### Point defects in crystals that contain strontium: defect formation energy, maximum shift of a host atom and outward shift of the neighbours

I calculated the defect formation energy, maximum shift of a host atom and outward shift of the neighbours of 9 point defects in crystals that contain strontium with PET-OMAD-S in UPET 0.3.1, and the table below lists the results.

```
crystal   crystal structure                                                 defect  defect formation energy (eV)  max. shift of a host atom (Å)  mean outward shift of neighbours (Å)
SrPtSi                P2_13                           Si vacancy, cell of 23 atoms                           2.6                          0.527                                  −0.5
SrCu2Sb2             P4/nmm             Cu vacancy (5-fold site), cell of 29 atoms                           0.2                          0.307                                  −0.1
SrGe2             CdI2 type                           Sr vacancy, cell of 26 atoms                           0.7                          0.082                                   0.0
SrHfB2C2              P-3m1                           Sr vacancy, cell of 23 atoms                          −0.8                          0.021                                   0.0
SrCa3Mg8               P3m1  Ca vacancy (next to 4 Ca and 12 Mg), cell of 35 atoms                           1.6                          0.118                                   0.0
Sr3Ir2O7               Ccce             Sr vacancy (8-fold site), cell of 47 atoms                           5.7                          0.414                                   0.1
SrCuP              P6_3/mmc                     Cu-on-P antisite, cell of 24 atoms                           3.2                          0.135                                   0.1
SrCu2As2             I4/mmm                    As-on-Cu antisite, cell of 25 atoms                           1.6                          0.310                                   0.2
SrAl2Si2              P-3m1                    Sr-on-Al antisite, cell of 45 atoms                           1.7                          0.329                                   0.3
```

There is a tendency for the maximum shift of a host atom to be larger in crystals whose defect formation energy is higher, but it does not hold for every pair. The Ca vacancy in SrCa3Mg8 does not fit this: its defect formation energy is higher than that of the Cu vacancy in SrCu2Sb2 (1.6 eV against 0.2 eV), yet its maximum shift of a host atom is smaller (0.118 Å against 0.307 Å). The Si vacancy in SrPtSi has the largest maximum shift of a host atom in the table, 0.527 Å, and the Sr vacancy in SrHfB2C2 the smallest, 0.021 Å.

For the defect energies I assume neutral defects and atoms exchanged with the pure elements.